## Computed band gaps for a set of crystals of space group C2

The following table lists 13 crystals of space group C2 together with their band gaps, values that were obtained from PBEsol calculations carried out in CP2K. The crystal structures used in these calculations had previously been relaxed with r2SCAN. The column of mean atomic masses stands apart from the rest, as these values follow from the formula rather than from the calculations.

| crystal | band gap (eV) | mean atomic mass (u) |
|---|---|---|
| Li4VCO6 | 0.42 | 16 |
| Li4GeCO6 | 4.23 | 17 |
| Li4ZrCO6 | 4.34 | 19 |
| Si2SnO6 | 3.49 | 30 |
| ZrSi3Ge2N8 | 1.85 | 31 |
| Sc2TaNbO8 | 3.28 | 41 |
| Y2TaNbO8 | 3.66 | 48 |
| TiNbSi3Ge | 0.00 | 50 |
| La2TaNbO8 | 3.74 | 57 |
| Co4RuMo3 | 0.00 | 78 |
| TaAl2W3Mo2 | 0.00 | 122 |
| CuPt | 0.00 | 129 |
| Hf3TaSiGe | 0.00 | 136 |

Looking across the table, the mean atomic mass is mostly lower where the band gap is larger, even if this does not hold for every pair of crystals. An exception can be seen in La2TaNbO8 compared with Li4VCO6, since La2TaNbO8 has a larger band gap (3.74 eV as opposed to 0.42 eV) but a higher mean atomic mass (57 u as opposed to 16 u).